**Calculated surface energy, electron affinity and minimum direct gap of films with (111) faces**

We calculated the surface energy, electron affinity and minimum direct gap of 9 films with (111) faces with PBEsol, using VASP, and collected the results in the table below.

```
crystal,crystal structure,film,surface energy (J/m²),electron affinity (eV),minimum direct gap (eV)
Rb2PdCl6(111),Fm-3m,22.7 Å,0.083,5.4,1.265
Cs2TeI6(111),Fm-3m,13.4 Å,0.060,4.3,1.360
Rb2Se(111),antifluorite,18.4 Å,0.152,1.3,1.963
Cs2ZrI6(111),Fm-3m,6.7 Å,0.054,3.8,1.979
Cs2TeCl6(111),Fm-3m,12.1 Å,0.061,3.4,2.797
Mg2OsH6(111),Fm-3m,7.6 Å,0.550,2.0,3.146
PbF2(111),fluorite,10.2 Å,0.240,2.4,4.223
SrF2(111),fluorite,16.6 Å,0.381,1.2,6.582
CaF2(111),fluorite,15.7 Å,0.418,1.3,7.057
```

Of all the crystals listed, Mg2OsH6(111) has the highest surface energy at 0.550 J/m², while Cs2ZrI6(111) has the lowest at 0.054 J/m². The surface energy and the electron affinity mostly move in opposite directions here. A crystal with a higher surface energy usually has a smaller electron affinity. One exception is Rb2PdCl6(111) compared with Cs2ZrI6(111): Rb2PdCl6(111) has the higher surface energy of the two (0.083 J/m² against 0.054 J/m²), yet its electron affinity is larger (5.4 eV against 3.8 eV). The same happens with Mg2OsH6(111) and SrF2(111). The surface energy of Mg2OsH6(111), at 0.550 J/m², is higher than the 0.381 J/m² of SrF2(111), but the electron affinity of Mg2OsH6(111) is larger, at 2.0 eV against 1.2 eV.